# Comparison of elastic constant C33, elastic constant C13 and shear modulus across crystals of three elements

The following values of elastic constant C33, elastic constant C13 and shear modulus were computed for 14 crystals of three elements. All calculations were performed with r2SCAN+D4 in the unnamed plane-wave code.

| crystal | C33 (GPa) | C13 (GPa) | shear modulus (GPa) |
|---|---|---|---|
| CsSe2O6 (Fd-3m) | 258.98 | 75 | 96.1 |
| LuGaO3 (R-3) | 284.36 | 123 | 71.9 |
| InCuO2 (P6_3/mmc) | 357.68 | 112 | 39.4 |
| NaInS2 (R-3m) | 81.44 | 27 | 34.4 |
| GaAlSb2 (R3m) | 113.64 | 28 | 33.8 |
| In3AsP2 (I-4m2) | 94.17 | 52 | 32.5 |
| CaMg2Bi2 (P-3m1) | 69.60 | 20 | 26.8 |
| ZnCdO2 (P3m1) | 208.06 | 104 | 23.7 |
| BiSbSe3 (R3m) | 32.98 | 17 | 20.1 |
| Bi2Te2S (R-3m) | 28.77 | 15 | 17.5 |
| Bi2Te2Se (R-3m) | 28.94 | 16 | 17.5 |
| Li3SI (R3) | 51.35 | 18 | 17.2 |
| In2SeS (P-3m1) | 30.65 | 11 | 15.1 |
| InCuSe2 (P6_3/mmc) | 194.48 | 42 | 9.3 |

The shear modulus and the elastic constant C13 are seen to rise together in most cases, so that crystals with a higher shear modulus tend to show a higher elastic constant C13. If BiSbSe3 is compared with InCuSe2, the tendency is seen to be reversed. The shear modulus of BiSbSe3 (20.1 GPa) is higher than that of InCuSe2 (9.3 GPa), whereas its elastic constant C13 (17 GPa) is lower than that of InCuSe2 (42 GPa). Another case of this kind is found when NaInS2 is compared with ZnCdO2. The higher shear modulus belongs to NaInS2 (34.4 GPa versus 23.7 GPa), but an elastic constant C13 of 27 GPa is obtained for it, which is lower than the 104 GPa of ZnCdO2.